**Overview of surface energy, minimum direct gap, electron affinity and ionisation energy in films that contain nitrogen**

This table collects 15 films that contain nitrogen. Their surface energy, minimum direct gap, electron affinity and ionisation energy were calculated with GPAW 26.7.0 at the r2SCAN level.

| crystal | crystal structure | film | surface energy (J/m²) | minimum direct gap (eV) | electron affinity (eV) | ionisation energy (eV) |
|---|---|---|---|---|---|---|
| Si2N2O(110) | Cmc2_1 | 18.9 Å | 2.02 | 4.57 | 2.5 | 6.93 |
| BN(110) | zinc blende | 5.1 Å | 2.87 | 3.99 | 3.5 | 6.72 |
| TaNO(001) | P2_1/c | 5.2 Å | 1.61 | 2.21 | 4.5 | 6.69 |
| H4BrN(110) | P-43m | 8.4 Å | 0.21 | 4.34 | 1.5 | 5.80 |
| MgSiN2(010) | Pna2_1 | 9.7 Å | 2.16 | 3.73 | 2.2 | 5.66 |
| Al2InN3(110) | Cmc2_1 | 14.7 Å | 2.06 | 2.12 | 3.4 | 5.53 |
| In3AsPN(010) | Cm | 4.0 Å | 0.55 | 2.11 | 3.6 | 5.52 |
| AlB2N3(010) | Cc | 12.1 Å | 2.36 | 3.09 | 2.4 | 5.49 |
| Al2PN(11-20) | P3m1 | 7.0 Å | 0.45 | 1.99 | 3.5 | 5.48 |
| InAlN2(010) | Cm | 8.3 Å | 1.79 | 1.40 | 4.0 | 5.44 |
| Al3AsPN(010) | Imm2 | 5.5 Å | 1.02 | 0.70 | 4.6 | 4.81 |
| Al2AsN(010) | Cm | 7.1 Å | 0.53 | 0.92 | 3.7 | 4.59 |
| GeSnN2(010) | Ima2 | 11.5 Å | 1.20 | 1.27 | 3.7 | 4.51 |
| KH2N(100) | P4_2/ncm | 9.9 Å | 0.14 | 2.55 | 1.3 | 3.84 |
| Sc2InN3(10-10) | P-3m1 | 8.4 Å | 3.04 | 0.45 | 3.3 | 3.72 |

The largest minimum direct gap in this set belongs to Si2N2O(110) (4.57 eV). The smallest belongs to Sc2InN3(10-10) (0.45 eV). On the whole, ionisation energy and minimum direct gap rise together here: a higher ionisation energy usually comes with a larger minimum direct gap. One exception is Al2PN(11-20). Its ionisation energy is higher than that of KH2N(100) (5.48 eV against 3.84 eV), yet its minimum direct gap is smaller (1.99 eV against 2.55 eV). The 3 crystals that contain arsenic have a mean minimum direct gap of 1.24 eV. The others average 2.64 eV.